Table of densities of states near the Fermi level for crystals that contain boron

The table lists the densities of states near the Fermi level of 15 crystals that contain boron, calculated with LDA (VWN) in FLEUR. Before these calculations, all structures had been relaxed with PBEsol. The column with the mean atomic mass follows from the formula alone.

| crystal | structure | mean atomic mass (u) | DOS within 0.2 eV of the Fermi level (states/eV per atom) |
|---|---|---|---|
| Sc2BN3 | P-3m1 | 23.79 | 0.02 |
| MoB4 | Immm | 27.84 | 0.08 |
| HfB2 | P6/mmm | 66.70 | 0.10 |
| GaB2As2P | P3m1 | 45.36 | 0.14 |
| NiB | Cmcm | 34.75 | 0.28 |
| BSbP2 | P3m1 | 48.63 | 0.39 |
| NiB | Pnma | 34.75 | 0.40 |
| NbMoB4 | Pmmm | 38.68 | 0.41 |
| MoB | Cmcm | 53.38 | 0.45 |
| Ni4BC | I422 | 42.93 | 0.54 |
| Ti2InB | P6_3/mmc | 55.34 | 0.63 |
| V2B | CdI2 type | 37.56 | 0.77 |
| FeB | Pnma | 33.33 | 0.82 |
| FeNiB | Fmmm | 41.78 | 0.95 |
| FeCoB | Fmmm | 41.86 | 0.96 |

For these crystals, the density of states near the Fermi level and the mean atomic mass appear unrelated. In this set, Sc2BN3 has the lowest density of states near the Fermi level, 0.02 states/eV per atom, and FeCoB the highest, 0.96 states/eV per atom. Of the crystals in the table, 3 contain iron. Their mean density of states near the Fermi level is 0.91 states/eV per atom, while the others average 0.35 states/eV per atom.